**Results for crystals that contain zinc: maximum atomic spin moments**

For 13 crystals that contain zinc, we calculated maximum atomic spin moments with PBE as implemented in SIESTA, and the results are collected below. The crystal structures had been relaxed beforehand, using PBEsol. The mean atomic mass simply comes from the formula and is not an output of the calculations.

```
crystal             mean atomic mass (u)  max. spin moment of an atom (μB)
MnZnO2 (Cm)                         38.1                             4.304
Na2ZnFeAs2 (P-4m2)                  52.8                             2.781
Mn3Zn4W (P4/mmm)                    76.3                             3.268
Mn3ZnO4 (R-3m)                      36.8                             4.415
MgZnCdCuO4 (Pm)                     41.2                             0.573
Mg3MnZn2O6 (P3m1)                   29.6                             4.466
Mn3Zn4Re (P4/mmm)                   76.6                             3.281
MnZnTe2 (R3m)                       93.9                             4.476
La2VZnO6 (P4/mmm)                   49.0                             0.776
LiMgMn3ZnO8 (R3m)                   27.8                             2.447
ZnIn4NiO8 (F-43m)                   50.8                             1.610
LaZnCo4 (P-6m2)                     73.3                             1.313
Sr3ZnIrO6 (R-3c)                    56.0                             0.548
```

The largest maximum atomic spin moment in the table belongs to MnZnTe2 (4.476 μB), the smallest to Sr3ZnIrO6 (0.548 μB). In this table, the mean atomic mass and the maximum atomic spin moment show no clear relation to each other.